### Sheets that contain tellurium: interlayer binding energy, layer spacing, band gap and mean nearest-neighbour distance

This brief covers 10 sheets that contain tellurium. For each, it gives interlayer binding energy, layer spacing, band gap and mean nearest-neighbour distance. The values come from r2SCAN+D3(BJ) calculations run in VASP 6.6.1.

```
crystal                             form  binding energy of the two layers (J/m²)  layer spacing (Å)  band gap (eV)  mean nearest-neighbour distance (Å)
NbTeSe     turned 180°, Se over a hollow                                   0.4571              6.603            0.0                               2.6648
Ti2PTe2              parallel, Te over P                                   0.4386              9.672            0.0                               2.5925
Bi2TeSe2         turned 180°, Se over Te                                   0.3085             10.070            1.1                               2.9392
MoTeS             turned 180°, Te over S                                   0.3023              7.188            0.0                               2.5193
Bi2Te2S           turned 180°, Te over S                                   0.2975             10.258            1.0                               3.0154
BiSbTe2Se           parallel, Te over Sb                                   0.2936             10.423            0.7                               3.0098
ZnSnTe2             parallel, Te over Zn                                   0.2571              8.445            0.3                               2.7056
BiSbTe2S             parallel, Te over S                                   0.1827             11.007            0.5                               2.9240
Bi2Te2Se         turned 180°, Te over Se                                   0.1784             11.252            0.8                               3.0162
Ga2TeSe             parallel, Te over Se                                   0.1608              8.954            1.3                               2.4968
```

The trend is positive. A larger layer spacing usually comes with a larger mean nearest-neighbour distance. The trend fails for Ga2TeSe and NbTeSe. By layer spacing, Ga2TeSe is ahead: 8.954 Å against 6.603 Å. By mean nearest-neighbour distance, the result is smaller for Ga2TeSe: 2.4968 Å against 2.6648 Å. One more case is Ti2PTe2 against ZnSnTe2. For layer spacing, Ti2PTe2 has 9.672 Å and ZnSnTe2 has 8.445 Å. For mean nearest-neighbour distance, Ti2PTe2 has 2.5925 Å and ZnSnTe2 has 2.7056 Å. Ti2PTe2 thus combines the larger layer spacing with the smaller mean nearest-neighbour distance. The mean nearest-neighbour distance spans from 2.4968 Å for Ga2TeSe to 3.0162 Å for Bi2Te2Se.